### Data for point defects in crystals that contain vanadium: density of states near the Fermi level and maximum atomic spin moment

Listed below are the density of states near the Fermi level and maximum atomic spin moment of 8 point defects in crystals that contain vanadium. All values were obtained from calculations with r2SCAN in the unnamed code. Relaxation of the crystal structures had been carried out with PBE in advance.

```
crystal    crystal structure                                      defect  DOS within 0.4 eV of the Fermi level (states/eV per atom)  max. spin moment of an atom (μB)
TiVSi4                  Amm2                  Mn-doped, cell of 36 atoms                                                       0.39                              2.63
VMoN2               P6_3/mmc                 V vacancy, cell of 31 atoms                                                       0.34                              0.64
Hf2TiVN4                P2/m                  Sn-doped, cell of 32 atoms                                                       0.31                              1.79
Ti2VWO8                 Cmm2   O vacancy (site 1 of 4), cell of 23 atoms                                                       0.30                              1.62
V3Al3C4O4                 Pm   O vacancy (next to 3 V), cell of 27 atoms                                                       0.23                              1.21
Ta2NbVN4                  Cm  Ta vacancy (site 1 of 2), cell of 23 atoms                                                       0.22                              1.00
VSi3C4                  P3m1                   B-doped, cell of 32 atoms                                                       0.22                              0.63
NbVO4                   Pmma                 V vacancy, cell of 23 atoms                                                       0.15                              0.60
```

As a rule, the crystals with the larger maximum atomic spin moment are also those with the higher density of states near the Fermi level. The O vacancy in Ti2VWO8 and the V vacancy in VMoN2 run against this tendency. Although the O vacancy in Ti2VWO8 has the larger maximum atomic spin moment (1.62 μB, compared with 0.64 μB for the V vacancy in VMoN2), its density of states near the Fermi level of 0.30 states/eV per atom is lower than the 0.34 states/eV per atom of the V vacancy in VMoN2. In this set, the maximum atomic spin moment is largest for Mn-doped TiVSi4 and smallest for the V vacancy in NbVO4, with values of 2.63 μB and 0.60 μB. The V vacancy in VMoN2 (maximum atomic spin moment 0.64 μB, density of states near the Fermi level 0.34 states/eV per atom) and B-doped VSi3C4 (maximum atomic spin moment 0.63 μB, density of states near the Fermi level 0.22 states/eV per atom) agree closely in the first property but not in the second. For the 3 crystals that contain titanium, the mean maximum atomic spin moment is 2.01 μB. For the remaining crystals it is 0.82 μB.